Crystals that contain fluorine: densities of states near the Fermi level

Here we compare densities of states near the Fermi level for 11 crystals that contain fluorine. The values come from calculations with LDA (VWN), run in FLEUR. Before these calculations, the crystal structures had been relaxed with another method, PBEsol. The formula fixes the mean atomic mass. It is not an output of the calculations.

```
crystal,structure,mean atomic mass (u),DOS within 0.2 eV of the Fermi level (states/eV per atom)
AgF,rock salt,63.43,0.6
MgHgF3,cubic perovskite,56.38,0.4
Na2F,CdI2 type,21.66,0.2
Ag2F,CdI2 type,78.25,0.1
CuF,rock salt,41.27,1.1
AuF,rock salt,107.98,0.8
FeF2,P4_2/mnm,31.28,0.6
CuF2,P4_2/mnm,33.85,1.2
MgAuF3,cubic perovskite,55.65,0.7
Li2F,CdI2 type,10.96,0.1
Hg2F,CdI2 type,140.06,0.3
```

Here is a group series: CuF 1.1 states/eV per atom, AgF 0.6 states/eV per atom, AuF 0.8 states/eV per atom. The density of states near the Fermi level is not monotonic along it. Density of states near the Fermi level and mean atomic mass do not follow each other in any clear way in this set.